The table contains 14 crystals that contain zinc. For each crystal it shows the Young's modulus and minimum optical phonon frequency, calculated with PET-OMAD-S in UPET 0.3.1.

| crystal | structure | Young's modulus (GPa) | min. optical phonon at Γ (cm⁻¹) |
|---|---|---|---|
| Zn2HgTe2Se | P3m1 | 51.0 | 25 |
| ZnAg2GeTe4 | I-4 | 44.0 | 29 |
| Zn3Pt3SiSn | Amm2 | 41.2 | 29 |
| Zn2Cd2TeSe3 | Pm | 50.0 | 32 |
| MgZn5Te6 | Pmm2 | 53.1 | 34 |
| Zn3Te2Se | P3m1 | 64.0 | 38 |
| ZnSiSb2 | P3m1 | 51.8 | 42 |
| MgZn2Se3 | I-4m2 | 57.5 | 60 |
| Zn2BeSe3 | I-4m2 | 85.9 | 65 |
| ZnCuS2 | Pmc2_1 | 53.9 | 68 |
| KLiZnTe2 | I-4m2 | 27.9 | 70 |
| ZrZnCu2 | Heusler | 93.5 | 134 |
| LiZnSb | half-Heusler | 65.2 | 152 |
| LiZn2Ru | Heusler | 113.8 | 176 |

As a rule of thumb for this table, the higher the minimum optical phonon frequency, the higher the Young's modulus. Not every pair of crystals follows it. The tendency does not hold for KLiZnTe2 and MgZn5Te6. For KLiZnTe2, the minimum optical phonon frequency is 70 cm⁻¹ and the Young's modulus is 27.9 GPa. For MgZn5Te6, they are 34 cm⁻¹ and 53.1 GPa. So KLiZnTe2 has the higher minimum optical phonon frequency but the lower Young's modulus. If we take the 6 crystals that contain tellurium, their average Young's modulus is 48.3 GPa. The remaining crystals average 70.3 GPa. LiZn2Ru has the highest Young's modulus, 113.8 GPa. KLiZnTe2 has the lowest, 27.9 GPa.